# Data set of transverse speed of sound and mean nearest-neighbour distance for crystals of three elements

The table below contains 10 crystals of three elements. For each of them it gives the transverse speed of sound and mean nearest-neighbour distance, which were calculated with PET-OMAD-S using UPET 0.3.1.

| crystal | structure | transverse speed of sound (km/s) | mean nearest-neighbour distance (Å) |
|---|---|---|---|
| HfSiS | P4/nmm | 3.266 | 2.58 |
| CaBe2As2 | P-3m1 | 3.444 | 2.43 |
| TaCo2Ir | P4/mmm | 3.149 | 2.61 |
| B2SbAs | P-4m2 | 3.788 | 2.14 |
| Be3Cd5Te8 | Cm | 1.807 | 2.58 |
| WSiC2 | R3m | 3.116 | 1.92 |
| CsGeI3 | R3m | 1.278 | 3.04 |
| Sc3In2N5 | Immm | 4.294 | 2.24 |
| Al3Co2Ir | P-3m1 | 3.353 | 2.46 |
| Y2CdHg | P4/mmm | 1.775 | 3.18 |

Y2CdHg has the largest mean nearest-neighbour distance in this set, 3.18 Å, while WSiC2 has the smallest, 1.92 Å. There is a tendency, with some exceptions, for the mean nearest-neighbour distance to be smaller in crystals where the transverse speed of sound is higher. Compare CaBe2As2 with WSiC2. Although CaBe2As2 has the higher transverse speed of sound (3.444 km/s, against 3.116 km/s for WSiC2), its mean nearest-neighbour distance of 2.43 Å is larger than the 1.92 Å of WSiC2. Although Be3Cd5Te8 and Y2CdHg are almost equal in transverse speed of sound (1.807 km/s against 1.775 km/s), the mean nearest-neighbour distance of Be3Cd5Te8 is 2.58 Å and that of Y2CdHg is 3.18 Å.